**Crystals of two elements: density, maximum atomic spin moment and mean nearest-neighbour distance**

For 6 crystals of two elements, the density, maximum atomic spin moment and mean nearest-neighbour distance were calculated with BEEF-vdW in VASP 6.6.1 and collected in the table below. The column of mean atomic masses was obtained from the formulas, not from the calculations.

```
crystal	structure	mean atomic mass (u)	density (g/cm³)	max. spin moment of an atom (μB)	mean nearest-neighbour distance (Å)
TiCu3	Cu3Au type	60	7.16	0.86	2.69
Ti3Cu4	I4/mmm	57	6.63	0.34	2.61
CoNi2	CdI2 type	59	8.85	1.74	2.49
FeCo	CsCl type	57	8.22	2.80	2.47
CrN	rock salt	33	6.00	2.65	2.09
V2O3	R-3c	30	4.83	1.90	1.98
```

No crystal in the table exceeded CoNi2 in density, which came to 8.85 g/cm³, and none fell below V2O3, at 4.83 g/cm³. A higher density mostly went together with a higher mean atomic mass.

An exception was CoNi2: its density of 8.85 g/cm³ was higher than the 7.16 g/cm³ of TiCu3, yet its mean atomic mass, 59 u, was lower than that of TiCu3, 60 u. The lower density of TiCu3 compared with CoNi2 came from the larger volume per atom of TiCu3, 13.83 Å³ against 11.03 Å³. This outweighed its heavier atoms.